Results for films with (11-20) faces: density of states near the Fermi level, mean nearest-neighbour distance and surface energy

The following table covers 10 films with (11-20) faces. It shows their calculated density of states near the Fermi level, mean nearest-neighbour distance and surface energy, obtained with PBEsol in VASP.

| crystal | crystal structure | film | DOS within 0.2 eV of the Fermi level (states/eV per atom) | mean nearest-neighbour distance (Å) | surface energy (J/m²) |
|---|---|---|---|---|---|
| RhRu(11-20) | R-3m | 5.3 Å | 1.5 | 2.5302 | 3.11 |
| CuIr(11-20) | R-3m | 8.0 Å | 1.2 | 2.5461 | 2.66 |
| CoPt(11-20) | WC type | 6.7 Å | 1.4 | 2.4634 | 2.46 |
| WP(11-20) | WC type | 4.8 Å | 0.3 | 2.4188 | 2.44 |
| Al3Ni(11-20) | R-3m | 5.6 Å | 0.5 | 2.4692 | 1.41 |
| AlAg(11-20) | R-3m | 4.4 Å | 0.7 | 2.7644 | 1.18 |
| PtSb2(11-20) | P-3m1 | 3.9 Å | 0.3 | 2.6020 | 0.70 |
| Ca2N(11-20) | R-3m | 3.6 Å | 0.4 | 2.1815 | 0.68 |
| Sb(11-20) | R-3m | 13.0 Å | 0.3 | 2.8622 | 0.52 |
| InBP2(11-20) | P3m1 | 5.4 Å | 0.3 | 2.0829 | 0.34 |

The density of states near the Fermi level does not follow the mean nearest-neighbour distance in any obvious way. Neither one rises or falls with the other across the table.